## Table: estimated Vickers hardness, Poisson's ratio and elastic constant C11 of crystals that contain silicon

The table below gives the estimated Vickers hardness, Poisson's ratio and elastic constant C11 of 16 crystals that contain silicon, all calculated with PET-OMAD-S in UPET.

| crystal | structure | estimated Vickers hardness (GPa) | Poisson's ratio | C11 (GPa) |
|---|---|---|---|---|
| SiSn7 | P3m1 | 3 | 0.31 | 69.09 |
| Si5Sn | I-4m2 | 6 | 0.29 | 136.36 |
| Si7Sn | P-4m2 | 6 | 0.28 | 140.86 |
| Si2Sn | P3m1 | 5 | 0.28 | 113.52 |
| SiGe4Sn | P3m1 | 5 | 0.28 | 108.59 |
| Si3Ge9Sn4 | P3m1 | 5 | 0.28 | 100.42 |
| SiGe3Sn2 | P3m1 | 4 | 0.27 | 97.64 |
| Si4GeC | P3m1 | 9 | 0.26 | 166.13 |
| Si7Ge | R3m | 7 | 0.26 | 158.39 |
| Si13Ge | R3 | 8 | 0.26 | 159.96 |
| Si2Ge | P3m1 | 7 | 0.25 | 151.03 |
| SiGe2C | P-4m2 | 10 | 0.25 | 187.35 |
| SiGe11 | P3m1 | 7 | 0.24 | 130.15 |
| Si7SnC8 | R3m | 23 | 0.19 | 425.59 |
| SiC | zinc blende | 26 | 0.18 | 368.18 |
| Si7GeC8 | F-43m | 26 | 0.18 | 363.15 |

The elastic constant C11 ranges from 69.09 GPa for SiSn7 up to 425.59 GPa for Si7SnC8. In most cases a higher estimated Vickers hardness goes with a higher elastic constant C11, although there are exceptions.

SiGe11 has a higher estimated Vickers hardness than Si7Sn (7 GPa against 6 GPa), but its elastic constant C11, 130.15 GPa, is lower than that of Si7Sn, 140.86 GPa. Split the table into the 5 crystals that contain carbon and the rest, and the mean elastic constant C11 is 302.08 GPa in the first group and 124.18 GPa in the second.